## Calculated values of density of states near the Fermi level and formation energy: crystals that contain nitrogen

Calculated density of states near the Fermi level and formation energy are given below for 9 crystals that contain nitrogen. All values were obtained with r2SCAN using GPAW 26.7.0.

```
crystal            DOS within 0.2 eV of the Fermi level (states/eV per atom)  formation energy (eV/atom)
Hf2Ti3C2N3 (Imm2)                                                       0.33                      −1.570
HfTaVN3 (P3m1)                                                          0.57                      −1.293
ZrNb3CN3 (Amm2)                                                         0.28                      −1.235
Nb4CN2 (I4/mmm)                                                         0.44                      −0.992
Ti2Mo2CN (Imm2)                                                         0.75                      −0.685
NbMo3N4 (P2/m)                                                          0.47                      −0.658
NbCr2MoN2 (P4mm)                                                        0.38                      −0.524
WMoN2 (Pmm2)                                                            0.51                      −0.302
Zn2PbN2 (P2/m)                                                          0.18                       0.490
```

The formation energy ranges from −1.570 eV/atom for Hf2Ti3C2N3 to 0.490 eV/atom for Zn2PbN2. The density of states near the Fermi level shows no obvious dependence on the formation energy across the table. Averaged over the 4 crystals that contain carbon, the formation energy is −1.121 eV/atom, compared with −0.457 eV/atom for the others.